**Crystals of space group Pmm2: band gaps**

The table covers 7 crystals of space group Pmm2. Its columns give the band gaps, as calculated with HSE06@PBE in GPAW 26.7.0. All structures were first relaxed with PBE. The values were then calculated on these structures. The column for mean atomic mass is taken from the formula of each crystal. It is not a calculated result.

| crystal | mean atomic mass (u) | band gap (eV) |
|---|---|---|
| Ge8Te3Se3S2 | 79.1 | 0.446 |
| In6AsP5 | 76.6 | 0.836 |
| CdHgPCl | 94.9 | 1.613 |
| Al6AsP5 | 32.6 | 2.073 |
| Ga6AsP5 | 54.0 | 2.084 |
| MgZnSeS | 50.2 | 2.951 |
| SrZr2SnO6 | 48.5 | 4.207 |

The smallest band gap is found for Ge8Te3Se3S2, with 0.446 eV. The largest is found for SrZr2SnO6, with 4.207 eV. Most crystals with a higher mean atomic mass show a smaller band gap. Compare MgZnSeS and Al6AsP5. The mean atomic mass is 50.2 u for MgZnSeS and 32.6 u for Al6AsP5. The band gap is 2.951 eV for MgZnSeS and 2.073 eV for Al6AsP5. So MgZnSeS has the higher mean atomic mass but the larger band gap. In the series Al6AsP5 2.073 eV, Ga6AsP5 2.084 eV, In6AsP5 0.836 eV, one element moves down its group. The band gap does not change in one direction throughout.